The values of density and volume per atom in the table come from r2SCAN+SOC calculations in the unnamed plane-wave code on 9 crystals of space group P6_3/mmc.

```
crystal  density (g/cm³)  volume per atom (Å³)
TaMoN2            12.180                 10.39
MoC                8.605                 10.42
Nb2GaC             7.689                 14.45
Nb3AlC2            6.787                 13.45
Li2AuP             6.608                 15.19
LuAl3              5.799                 18.32
VP                 4.970                 13.68
CaGa2              4.734                 20.99
Li3Mg              0.912                 20.53
```

Where the volume per atom is larger, the density is usually lower. One exception involves Li2AuP and VP. The volume per atom of Li2AuP is larger (15.19 Å³ against 13.68 Å³), but its density is higher (6.608 g/cm³ against 4.970 g/cm³). Density divides mean atomic mass by volume per atom. For Li2AuP the mean atomic mass is 60.46 u, for VP it is 40.96 u, and this heavier mass makes Li2AuP the denser of the two even though its volume per atom is larger. The table places CaGa2 at the top in volume per atom, with 20.99 Å³, and TaMoN2 at the bottom, with 10.39 Å³.